**Computed density, volume per atom, maximum zone-centre phonon frequency without LO shift and minimum direct gap for crystals that contain oxygen**

This table covers 7 crystals that contain oxygen. Its columns give the density, volume per atom, maximum zone-centre phonon frequency without LO shift and minimum direct gap, computed with PBEsol+U using the unnamed code.

| crystal | structure | density (g/cm³) | volume per atom (Å³) | max. phonon at Γ, no LO shift (cm⁻¹) | minimum direct gap (eV) |
|---|---|---|---|---|---|
| SnO2 | rutile | 6.85 | 12.18 | 733 | 0.9 |
| GeO2 | P4_2/mnm | 6.14 | 9.43 | 817 | 1.6 |
| GeO2 | rutile | 6.14 | 9.43 | 817 | 1.6 |
| TiO2 | rutile | 4.22 | 10.47 | 792 | 2.3 |
| BaCaZr2O6 | Fm-3m | 5.33 | 14.20 | 838 | 3.2 |
| SiO2 | rutile | 4.23 | 7.85 | 925 | 5.4 |
| SiO2 | P4_2/mnm | 4.23 | 7.85 | 925 | 5.4 |

Now compare the minimum direct gap with the maximum zone-centre phonon frequency without LO shift. Crystals whose minimum direct gap is larger mostly have a higher maximum zone-centre phonon frequency without LO shift too. This is a tendency, not a strict rule. Not every pair follows this. For TiO2, the minimum direct gap is 2.3 eV, above the 1.6 eV of GeO2 (P4_2/mnm). But the maximum zone-centre phonon frequency without LO shift of TiO2 is 792 cm⁻¹, which is lower than the 817 cm⁻¹ of GeO2 (P4_2/mnm).